Crystals that contain tellurium, computed maximum atomic spin moments

The table below lists the maximum atomic spin moments of 7 crystals that contain tellurium, calculated with PBEsol+U in VASP. All calculations start from geometries relaxed with PBEsol. The mean atomic mass listed in the table is not a calculated result. It follows directly from the chemical formula.

```
crystal            max. spin moment of an atom (μB)  mean atomic mass (u)
MnCd2Te3 (Cm)                                  4.49                   110
Rb2MnTe2 (Ibam)                                4.50                    96
ZnCoTe2 (P-4m2)                                2.29                    95
MnZnTe2 (Cm)                                   4.46                    94
CoPdTeO (R3m)                                  2.50                    77
Cu2Ag2TeO6 (C2/m)                              0.72                    51
Li2Cu2TeO6 (C2/m)                              0.70                    33
```

A larger maximum atomic spin moment generally goes together with a higher mean atomic mass in this table. Rb2MnTe2 and MnCd2Te3 run against this tendency. Rb2MnTe2 has the larger maximum atomic spin moment of the two (4.50 μB against 4.49 μB), yet its mean atomic mass is lower (96 u against 110 u). For the 3 entries that contain manganese, the maximum atomic spin moment averages 4.48 μB. The remaining entries average 1.55 μB.

Not all of the crystals considered need be obtainable in practice. Calculations of this kind do not decide the matter, and some exist only on paper.